## Minimum direct gaps of crystals of space group I4/mmm

Listed below are 7 crystals of space group I4/mmm together with their minimum direct gaps. The values come from HSE06@PBE calculations performed in GPAW 26.7.0. All calculations start from structures relaxed with r2SCAN. Unlike the other columns, the mean atomic mass is obtained from the formula rather than from the calculations.

| crystal | mean atomic mass (u) | minimum direct gap (eV) |
|---|---|---|
| Cs2PdI6 | 125.96 | 1.49 |
| Ba2SrHf4PbO12 | 73.77 | 5.54 |
| Au5Cl4F | 114.56 | 2.31 |
| SrC2 | 37.21 | 3.76 |
| KAgO | 54.32 | 2.97 |
| Sr4Bi2O | 112.06 | 1.71 |
| CsAuBr3 | 113.92 | 1.08 |

Among the crystals listed, Ba2SrHf4PbO12 has the largest minimum direct gap, at 5.54 eV, while CsAuBr3 has the smallest, at 1.08 eV. A larger minimum direct gap usually goes with a lower mean atomic mass in this table. A case that does not fit is the comparison of Cs2PdI6 (minimum direct gap 1.49 eV, mean atomic mass 125.96 u) with CsAuBr3 (minimum direct gap 1.08 eV, mean atomic mass 113.92 u), where the larger minimum direct gap is accompanied by a higher mean atomic mass. Splitting the table by whether the crystals contain strontium gives mean minimum direct gaps of 3.67 eV for those 3 and 1.96 eV for the rest.